SCAN calculations in GPAW 26.7.0 give the band gap and lattice parameter a of the 8 crystals with the fluorite structure listed here.

| crystal | band gap (eV) | a (Å) |
|---|---|---|
| SiPb2 | 0.0 | 7.014 |
| PtPb2 | 0.0 | 6.691 |
| CoMo2 | 0.0 | 5.686 |
| CeO2 | 2.2 | 5.434 |
| CaF2 | 8.0 | 5.426 |
| ZrO2 | 4.0 | 5.072 |
| HfO2 | 4.2 | 5.041 |
| TiO2 | 1.6 | 4.795 |

In the series TiO2 1.6 eV, ZrO2 4.0 eV, HfO2 4.2 eV, one element moves down its group and the band gap rises at each step. Crystals with a larger band gap mostly have a smaller lattice parameter a. CaF2 and TiO2 run against this: CaF2 has the larger band gap (8.0 eV against 1.6 eV), yet its lattice parameter a is larger (5.426 Å against 4.795 Å).